## Lattice parameter a, band gap and density for a set of crystals of space group P3m1

The table lists the lattice parameter a, band gap and density of 8 crystals of space group P3m1, calculated with PBE+D3(BJ) in SIESTA.

| crystal | a (Å) | band gap (eV) | density (g/cm³) |
|---|---|---|---|
| SiC | 3.0878 | 1.739 | 3.19 |
| GeSiC2 | 3.1648 | 1.628 | 4.60 |
| SiPbC2 | 3.4094 | 0.217 | 7.50 |
| Al2CS | 3.4348 | 1.611 | 2.64 |
| Ga2CS | 3.4896 | 1.218 | 4.69 |
| In2CS | 3.8303 | 0.000 | 5.35 |
| GaAlAs2 | 4.0208 | 0.835 | 4.42 |
| AlIn3As3N | 4.0641 | 0.000 | 5.30 |

There is a tendency for the band gap to be smaller in crystals whose density is higher. The trend is broken by SiPbC2 and AlIn3As3N. With 7.50 g/cm³, SiPbC2 has a higher density than AlIn3As3N with 5.30 g/cm³, but the band gap of SiPbC2 (0.217 eV) is larger than that of AlIn3As3N (0.000 eV). SiPbC2 has the highest density (7.50 g/cm³) and Al2CS the lowest (2.64 g/cm³).